# Calculated elastic constant C13 and mean nearest-neighbour distance for crystals of four elements

For 9 crystals of four elements, the elastic constant C13 and mean nearest-neighbour distance given here come from PET-OMat-S calculations run in UPET.

| crystal | structure | C13 (GPa) | mean nearest-neighbour distance (Å) |
|---|---|---|---|
| ZnCdIN | R3m | 12.9 | 2.475 |
| CdGeBiN | P3m1 | 29.7 | 2.209 |
| ZnCdHgSe3 | P3m1 | 30.5 | 2.593 |
| Mg6SbPN2 | P4/mmm | 49.7 | 2.301 |
| Zr2FeRuSe2 | R3m | 66.9 | 2.545 |
| ZrTiVC2 | R3m | 84.9 | 2.136 |
| La2TiNiO6 | P4/mmm | 100.7 | 2.085 |
| Zr2HfTiN4 | P4/mmm | 118.0 | 2.256 |
| AlCuIrRu | P4mm | 182.4 | 2.566 |

In this set, elastic constants C13 and mean nearest-neighbour distances vary without any clear connection. ZnCdHgSe3 has the largest mean nearest-neighbour distance in the table (2.593 Å), and La2TiNiO6 has the smallest mean nearest-neighbour distance (2.085 Å).